**Crystals that contain germanium: calculated mean nearest-neighbour distance and density**

This table collects PBEsol results for the mean nearest-neighbour distance and density of 12 crystals that contain germanium. I performed the calculations with VASP. Unlike the other columns, the mean atomic mass requires no calculation and is derived from the formula alone.

| crystal | structure | mean atomic mass (u) | mean nearest-neighbour distance (Å) | density (g/cm³) |
|---|---|---|---|---|
| Pd3Ge2 | P-6m2 | 92.90 | 2.5440 | 9.6 |
| LaCeFe2Ge2 | P4mm | 89.33 | 2.5674 | 7.8 |
| Ni3RuSi2Ge2 | Pm | 59.82 | 2.3350 | 7.7 |
| Ni2SiGe | P2_1 | 54.53 | 2.3618 | 7.6 |
| MnTl2GeTe4 | I-42m | 130.84 | 2.8312 | 7.4 |
| Zn2Cd2GeSnO8 | Pmm2 | 48.21 | 1.9917 | 6.5 |
| NiSiGe | half-Heusler | 53.14 | 2.3983 | 6.2 |
| Y2Ge2Te5 | P-3m1 | 106.79 | 2.9584 | 5.9 |
| LiTaGeO5 | C2/c | 42.56 | 1.8292 | 5.6 |
| Ge2Sb2Te3S2 | Cm | 92.86 | 2.6418 | 5.6 |
| Si4Ge5Pb | Imm2 | 68.27 | 2.4321 | 4.9 |
| Si5Ge3C2 | I-4m2 | 38.23 | 2.1621 | 3.9 |

Y2Ge2Te5 shows the largest mean nearest-neighbour distance in the table, 2.9584 Å, while LiTaGeO5 shows the smallest, 1.8292 Å. In general, the mean atomic mass is higher where the mean nearest-neighbour distance is larger, although the trend is not strict. An exception is found for NiSiGe and Ni3RuSi2Ge2: the mean nearest-neighbour distance of NiSiGe is larger (2.3983 Å against 2.3350 Å), yet its mean atomic mass is lower (53.14 u against 59.82 u).